The volume per atom and formation energy of crystals that contain bismuth

We computed the volume per atom and formation energy of 9 crystals that contain bismuth at the r2SCAN+D4 level in the unnamed plane-wave code, and the table gathers the values. The mean atomic mass in the table is not a calculated quantity. It follows directly from the chemical formula.

```
crystal,structure,volume per atom (Å³),mean atomic mass (u),formation energy (eV/atom)
BiSbP2O8,Pm,13.37,43.39,-2.092
BiSbAsPO8,Pm,13.96,47.05,-1.750
AgBiO3,R-3,14.51,72.97,-0.702
Al2Ga3BiAs4,R3m,24.22,77.18,-0.365
AgBiPI,R3m,26.84,118.68,-0.139
AlGa2Cd3Bi3Te3,Cc,33.20,126.12,-0.246
AgBiAsI,R3m,28.38,129.67,-0.199
Bi2TeSeS,R3m,30.14,131.32,-0.349
AgBiSbI,R3m,31.45,141.38,-0.200
```

At the top end of the formation energy values sits AgBiPI with -0.139 eV/atom. At the bottom end is BiSbP2O8 with -2.092 eV/atom. On the whole, the mean atomic mass rises with the formation energy. The trend does not hold for AgBiPI and Bi2TeSeS. Although the formation energy of AgBiPI is higher (-0.139 eV/atom versus -0.349 eV/atom), its mean atomic mass (118.68 u) is lower than that of Bi2TeSeS (131.32 u).